For 17 crystals of space group C2, the table gives the band gaps as we calculate them with PW91, using GPAW. The crystal structures come from an earlier relaxation with PBEsol. We add the mean atomic mass from the formula. It is not a result of the calculations.

```
crystal       mean atomic mass (u)  band gap (eV)
CO2                             15           7.55
TiSiO4                          23           3.77
Ti2GeO6                         29           3.70
Si3Ge3N8                        30           3.01
ZrSiO4                          31           4.98
ZrTi2O6                         31           3.80
Zr3Si3N8                        34           1.57
Sc2Al2GaInN6                    34           1.82
Ti2Si3Ge                        42           0.00
Si9Pb                           46           0.00
Hf3Si3N8                        52           1.80
LiCu4BiO4                       53           0.79
HfTiSi2Ge2                      71           0.00
Sc4Te3Se3                       80           0.69
Al2CdTe2Se2                     83           1.60
Ge9Pb                           86           0.00
HfTi                           113           0.00
```

We split the table into the 6 crystals that contain oxygen and the others. The mean band gap is 4.10 eV for the first group and 0.95 eV for the second. Crystals with a higher mean atomic mass mostly have a smaller band gap. The tendency does not hold for Al2CdTe2Se2 and Ti2Si3Ge. Although Al2CdTe2Se2 has the higher mean atomic mass of the two, 83 u against 42 u, its band gap of 1.60 eV is larger than the 0.00 eV of Ti2Si3Ge.

Band gaps calculated with PW91 usually come out smaller than measured band gaps.